The densities of states near the Fermi level reported here for 10 crystals that contain carbon are calculated values. I obtained them with r2SCAN, as implemented in VASP, and list them in the table. I took the crystal structures from earlier relaxations performed with PBEsol. The mean atomic mass is given for reference and comes from the chemical formula, not from any calculation.

| crystal | structure | mean atomic mass (u) | DOS within 0.2 eV of the Fermi level (states/eV per atom) |
|---|---|---|---|
| Nb2W2CN3 | Cmmm | 75.94 | 0.502 |
| Nb4BTe2C | P-3m1 | 81.21 | 0.476 |
| Cu2C | Pnnm | 46.37 | 0.451 |
| TaSiSnC | Pmn2_1 | 84.94 | 0.422 |
| Nb2SnC | P6_3/mmc | 79.13 | 0.416 |
| Ti2Nb2CN3 | Cmmm | 41.95 | 0.376 |
| HfTiSiC | Pmn2_1 | 66.61 | 0.332 |
| Ti2AlC | P6_3/mmc | 33.68 | 0.316 |
| Si5C | P3m1 | 25.41 | 0.101 |
| Si7C | P3m1 | 26.08 | 0.093 |

I observe a general tendency for the mean atomic mass to be higher in crystals whose density of states near the Fermi level is higher, with some exceptions. An exception is Nb2W2CN3: its density of states near the Fermi level of 0.502 states/eV per atom is higher than that of TaSiSnC (0.422 states/eV per atom), but its mean atomic mass is lower, 75.94 u compared with 84.94 u. A further exception is found for Cu2C and Nb2SnC: Cu2C has the higher density of states near the Fermi level (0.451 states/eV per atom against 0.416 states/eV per atom), yet its mean atomic mass of 46.37 u is lower than the 79.13 u of Nb2SnC. The 4 crystals that contain silicon have a mean density of states near the Fermi level of 0.237 states/eV per atom, compared with 0.423 states/eV per atom for the remaining ones.